### Fermi velocity and mean nearest-neighbour distance of crystals that contain antimony

Calculated Fermi velocity and mean nearest-neighbour distance of 10 crystals that contain antimony. Method PBE, program SIESTA.

| crystal | structure | mean Fermi velocity (×10⁵ m/s) | mean nearest-neighbour distance (Å) |
|---|---|---|---|
| B2SbN | P3m1 | 3.610 | 1.81 |
| Li2MgSb | P4/mmm | 8.346 | 3.03 |
| GaInSbP | P3m1 | 3.426 | 2.53 |
| AlSb | NiAs type | 8.374 | 2.90 |
| Ni2BiSb | P-6m2 | 5.412 | 2.61 |
| MgIrSb2 | R3m | 5.078 | 2.63 |
| NiSb | NiAs type | 6.031 | 2.61 |
| PdPtSbAs | P3m1 | 6.193 | 2.70 |
| LaPtSb | P-6m2 | 3.657 | 2.92 |
| InSb | Pmmn | 10.621 | 3.08 |

Mostly, a crystal with a higher Fermi velocity also has a larger mean nearest-neighbour distance. An exception is NiSb: its Fermi velocity is higher than that of LaPtSb (6.031 ×10⁵ m/s against 3.657 ×10⁵ m/s), yet its mean nearest-neighbour distance is smaller (2.61 Å against 2.92 Å). Similar Fermi velocity, different mean nearest-neighbour distance: B2SbN has 3.610 ×10⁵ m/s and 1.81 Å, LaPtSb has 3.657 ×10⁵ m/s and 2.92 Å.